How crystals of space group Cm compare: maximum atomic spin moment and lattice parameter b

Here are 9 crystals of space group Cm with their maximum atomic spin moment and lattice parameter b. None of these numbers were measured. They come from vdW-DF-cx calculations run in SIESTA 5.4.2.

| crystal | max. spin moment of an atom (μB) | b (Å) |
|---|---|---|
| VGaAs2I2 | 0.756 | 3.7187 |
| ScVAs2I2 | 1.820 | 3.8136 |
| VInAs2I2 | 0.922 | 3.8067 |
| BaSr2CdFe2O6 | 2.778 | 5.7425 |
| VAlAs2I2 | 0.848 | 3.7248 |
| Mn3InAuO8 | 2.761 | 5.7730 |
| Mn3TlAuO8 | 2.629 | 5.7799 |
| Mn3AlAuO8 | 2.693 | 5.8003 |
| MnCdS2 | 4.437 | 4.0539 |

The maximum atomic spin moment ranges from 0.756 μB for VGaAs2I2 up to 4.437 μB for MnCdS2. The maximum atomic spin moment and the lattice parameter b tend to rise together. Where the maximum atomic spin moment is larger, the lattice parameter b is usually larger too. The tendency does not hold for MnCdS2 and Mn3TlAuO8. With 4.437 μB against 2.629 μB, MnCdS2 has the larger maximum atomic spin moment, but with 4.0539 Å against 5.7799 Å, its lattice parameter b is smaller. Take the series VAlAs2I2 0.848 μB, VGaAs2I2 0.756 μB, VInAs2I2 0.922 μB. One element goes down its group, but the maximum atomic spin moment follows no steady direction. 4 crystals in the table contain vanadium. Their mean maximum atomic spin moment is 1.087 μB. For the rest, it is 3.060 μB.

Not every crystal here may be possible to make. Calculations of this kind cannot settle that, and some of these crystals exist only on paper.